Minimum direct gap and mean nearest-neighbour distance of crystals that contain carbon

We calculated the minimum direct gap and mean nearest-neighbour distance of 9 crystals that contain carbon with r2SCAN, using VASP, and collect the values below. Unlike the other columns, the mean atomic mass comes from the formula and not from the calculations.

<table>
<tr><th>crystal</th><th>structure</th><th>mean atomic mass (u)</th><th>minimum direct gap (eV)</th><th>mean nearest-neighbour distance (Å)</th></tr>
<tr><td>MgB2C2</td><td>Pnnm</td><td>14</td><td>2.098</td><td>1.72</td></tr>
<tr><td>CO2</td><td>P4_12_12</td><td>15</td><td>7.524</td><td>1.37</td></tr>
<tr><td>Mg2C3</td><td>C2/m</td><td>17</td><td>2.640</td><td>1.69</td></tr>
<tr><td>GeCO4</td><td>F-43m</td><td>25</td><td>3.950</td><td>1.43</td></tr>
<tr><td>Si6GeC5</td><td>P31m</td><td>25</td><td>1.864</td><td>1.94</td></tr>
<tr><td>Si2SnCO8</td><td>Imm2</td><td>26</td><td>3.198</td><td>1.57</td></tr>
<tr><td>Si5SnC6</td><td>Cm</td><td>28</td><td>2.912</td><td>1.90</td></tr>
<tr><td>YCN</td><td>C2/m</td><td>38</td><td>1.435</td><td>1.70</td></tr>
<tr><td>HfSiC2</td><td>Pm</td><td>58</td><td>0.910</td><td>1.96</td></tr>
</table>

HfSiC2 reaches the largest mean nearest-neighbour distance in the table (1.96 Å), while CO2 has the smallest (1.37 Å). Crystals with a larger minimum direct gap mostly have a smaller mean nearest-neighbour distance. Compare Si5SnC6 and YCN: the minimum direct gap is 2.912 eV for Si5SnC6 and 1.435 eV for YCN, while the mean nearest-neighbour distance is 1.90 Å and 1.70 Å. Against the tendency, the mean nearest-neighbour distance of Si5SnC6 is larger.